# Crystals that contain boron and their calculated elastic constant C13 and mean nearest-neighbour distance

The following table covers 13 crystals that contain boron. Their elastic constant C13 and mean nearest-neighbour distance are not measured values but results of GFN1-xTB calculations that I carried out with tblite. The mean atomic mass in the table is not a result of the calculations but follows from the chemical formula. Calculations of this kind do not show whether all of these crystals can be made, and some of them exist only on paper.

| crystal | structure | C13 (GPa) | mean atomic mass (u) | mean nearest-neighbour distance (Å) |
|---|---|---|---|---|
| B2PN | P-4m2 | 135.2 | 16.7 | 1.75 |
| GaB4P2N3 | R3m | 89.7 | 21.7 | 1.68 |
| B3P2N | P3m1 | 88.5 | 18.1 | 1.79 |
| B4SbAs2P | P-42m | 87.3 | 43.2 | 2.04 |
| B4As2PN | R3m | 81.8 | 29.8 | 1.86 |
| B5P4N | R3m | 77.2 | 19.2 | 1.86 |
| B4SbAsP2 | R3m | 58.0 | 37.7 | 2.01 |
| AlB5As2P4 | P3m1 | 56.8 | 29.6 | 1.97 |
| B4AsP3 | R3m | 56.2 | 26.4 | 1.99 |
| BP | wurtzite | 43.3 | 20.9 | 1.98 |
| Al3BAs2P2 | P3m1 | 43.3 | 37.9 | 2.26 |
| B6PN5 | R32 | 6.2 | 13.8 | 1.50 |
| BN | P6_3/mmc | 1.3 | 12.4 | 1.45 |

I find no clear connection between the mean atomic mass and the elastic constant C13 of these crystals. At 135.2 GPa, the elastic constant C13 of B2PN is the highest in the set. The lowest elastic constant C13 belongs to BN, with 1.3 GPa.